**Transverse speed of sound and elastic constant C11 for a set of crystals that contain germanium**

Listed here are the transverse speed of sound and elastic constant C11 of 17 crystals that contain germanium, as obtained from PBEsol calculations run in the unnamed code.

\begin{tabular}{lrr}
\hline
crystal & transverse speed of sound (km/s) & C11 (GPa) \\
\hline
ZnAg2GeTe4 (I-4) & 1.688 & 65 \\
Ge11Pb3 (R3m) & 2.103 & 93 \\
BeCu2GeTe4 (I-4) & 2.202 & 85 \\
GeTe (R3m) & 2.308 & 105 \\
GeSn (wurtzite) & 2.391 & 100 \\
Cd2SiGeAs4 (I-4) & 2.392 & 95 \\
HfNbGe2 (P4/mmm) & 2.407 & 210 \\
BaPdSiGe2 (I4mm) & 2.565 & 136 \\
SrAl2Ge2O8 (P-3) & 3.103 & 153 \\
Ge2SeS (R-3m) & 3.109 & 133 \\
Cr3Ge2 (P-6m2) & 3.115 & 304 \\
WGeC2 (P3m1) & 3.184 & 354 \\
MoGeO2 (R-3m) & 3.410 & 308 \\
WSiGe (P3\_212) & 3.415 & 380 \\
Ca6SiGeN2 (Fm-3m) & 3.798 & 111 \\
Al2GeC (P6\_3/mmc) & 4.116 & 284 \\
SrGeO3 (cubic perovskite) & 4.519 & 318 \\
\hline
\end{tabular}

No crystal in the table exceeds the transverse speed of sound of SrGeO3, which is 4.519 km/s, and none falls below that of ZnAg2GeTe4, which is 1.688 km/s. As a rule, the transverse speed of sound is higher where the elastic constant C11 is higher, though the rule is not strict. The tendency does not hold for HfNbGe2 and Ca6SiGeN2. With 210 GPa against 111 GPa, HfNbGe2 has the higher elastic constant C11, but with 2.407 km/s against 3.798 km/s, its transverse speed of sound is lower.